Below are calculated values for 15 crystals that contain indium. The table gives the volume per atom and minimum optical phonon frequency, computed with PET-OMat-S+D3(BJ) in UPET. The mean atomic mass column is not computed. It is fixed by the chemical formula.

\begin{tabular}{lrrr}
\hline
crystal & volume per atom (Å³) & min. optical phonon at Γ (cm⁻¹) & mean atomic mass (u) \\
\hline
InTe (P-6m2) & 35.2 & 18.8 & 121.2 \\
Ga2InSe3 (Cm) & 26.1 & 37.5 & 81.9 \\
LaSc6InN8 (C2/m) & 12.4 & -195.7 & 39.7 \\
GaInSe2 (P-6m2) & 26.9 & 19.1 & 85.6 \\
InBrO (Pmmn) & 21.7 & 43.4 & 70.2 \\
YSc2InN4 (Pmm2) & 12.4 & 108.4 & 43.7 \\
In4B3P7 (Cm) & 18.4 & 40.0 & 50.6 \\
ScInN2 (C2/m) & 12.0 & 116.3 & 46.9 \\
Sc2GaIn2N5 (Cm) & 11.5 & 117.9 & 45.9 \\
V3In3N8 (P-6) & 14.8 & -151.6 & 43.5 \\
LiInBi8Te14 (P2/m) & 32.2 & 20.1 & 149.2 \\
In7Sb3As3P (P1) & 30.7 & 44.3 & 101.8 \\
GaInP2 (R3m) & 22.9 & 53.3 & 61.6 \\
In7Sb3As4 (R3m) & 31.3 & 17.8 & 104.9 \\
InAgCl4 (R-3m) & 23.5 & -99.3 & 60.7 \\
\hline
\end{tabular}

- Of all crystals in the table, InTe has the largest volume per atom and Sc2GaIn2N5 the smallest.
- In general, a larger volume per atom goes with a higher mean atomic mass.
- Compare V3In3N8 with ScInN2. The volume per atom is 14.8 Å³ for V3In3N8 and 12.0 Å³ for ScInN2. The mean atomic mass is 43.5 u for V3In3N8 and 46.9 u for ScInN2, so it is lower for the crystal with the larger volume per atom.
- LaSc6InN8 and Sc2GaIn2N5 also break the trend. LaSc6InN8 has the larger volume per atom (12.4 Å³ against 11.5 Å³), but its mean atomic mass is lower (39.7 u against 45.9 u).

In the table of phonon frequencies, a negative value stands for an imaginary frequency. An imaginary frequency means that the structure is not stable in this form.